The following table gives calculated values of elastic constant C44, formation energy and maximum zone-centre phonon frequency without LO shift for 14 crystals that contain lanthanum. All calculations used SevenNet-0 and were run in SevenNet.

```
crystal     structure  C44 (GPa)  formation energy (eV/atom)  max. phonon at Γ, no LO shift (cm⁻¹)
La2Cu2PbO6     I4/mmm      17.21                     −1.9451                                546.05
La3ScIn4         I4mm      10.23                     −0.4897                                111.09
LaTiAl2O6      P4/mmm      74.18                     −2.8266                                952.33
LaLu2BiO6       P-3m1      56.48                     −3.0016                                557.32
KLaSn2O6       P4/mmm      67.70                     −2.1377                                715.56
LaTaSi2O8       I-4m2      44.01                     −2.8685                               1016.11
La4InSi4Sn       P4/m      33.29                     −0.7300                                353.37
LaGa2BiO6      P4/mmm      85.45                     −1.9915                                630.11
La3LuO6           R-3      38.71                     −3.5466                                540.78
LaLuAl2O6       P-3m1     113.39                     −3.2138                                854.53
LaLuO3           P3m1      54.07                     −3.5071                                515.48
LaGaIn          P-6m2       9.62                     −0.5646                                168.34
LaFeGe          P-62m      32.87                     −0.3897                                289.92
LaYGa2O6       P4/mmm      73.18                     −2.5598                                714.77
```

Of all entries, LaLuAl2O6 has the highest elastic constant C44 (113.39 GPa) and LaGaIn the lowest (9.62 GPa). A higher elastic constant C44 mostly goes with a higher maximum zone-centre phonon frequency without LO shift in this table. The trend does not hold for every pair. LaGa2BiO6 has the higher elastic constant C44 (85.45 GPa against 44.01 GPa), yet its maximum zone-centre phonon frequency without LO shift is lower than that of LaTaSi2O8 (630.11 cm⁻¹ against 1016.11 cm⁻¹).